For 10 crystals of space group R-3m that contain selenium, the minimum optical phonon frequency, density and maximum zone-centre phonon frequency without LO shift were calculated with PBE, using CP2K 2026.2, and are listed in the table. The mean atomic mass comes from the formula of each crystal rather than from the calculations.

| crystal | min. optical phonon at Γ (cm⁻¹) | density (g/cm³) | max. phonon at Γ, no LO shift (cm⁻¹) | mean atomic mass (u) |
|---|---|---|---|---|
| AgAu3Se2 | 42.14 | 11.30 | 147.8 | 142.8 |
| HgPbSe2 | 30.49 | 8.65 | 132.4 | 141.4 |
| HgPb3Se4 | 29.50 | 8.21 | 143.0 | 142.3 |
| Pb7Se3S4 | 22.74 | 7.61 | 218.0 | 129.7 |
| HgSnSe2 | 57.44 | 7.55 | 124.9 | 119.3 |
| HgAsSe2 | 58.29 | 7.52 | 183.1 | 108.4 |
| ZnSnSe2 | −108.79 | 6.00 | 148.6 | 85.5 |
| Zn2SeS | −117.30 | 5.55 | 222.5 | 60.4 |
| Sn2SeS | −43.04 | 5.41 | 175.6 | 87.1 |
| Li3AgSe2 | −53.84 | 4.35 | 434.9 | 47.8 |

As a rule, the mean atomic mass is higher where the density is higher, though the trend is not strict. The trend does not hold for HgPbSe2 and HgPb3Se4. Although HgPbSe2 has a higher density (8.65 g/cm³ versus 8.21 g/cm³), its mean atomic mass is lower, at 141.4 u compared with 142.3 u. HgPb3Se4 is the less dense of the two even though its atoms are heavier. The reason is that they take up more room, 28.774 Å³ per atom against 27.162 Å³ for HgPbSe2, and density is mean atomic mass over volume per atom. The density ranges from 4.35 g/cm³ for Li3AgSe2 to 11.30 g/cm³ for AgAu3Se2.

PBE tends to overestimate volumes slightly, and the densities are correspondingly slightly low. A negative entry among these phonon frequencies marks an imaginary frequency. Where one appears, the structure is not stable in the form shown.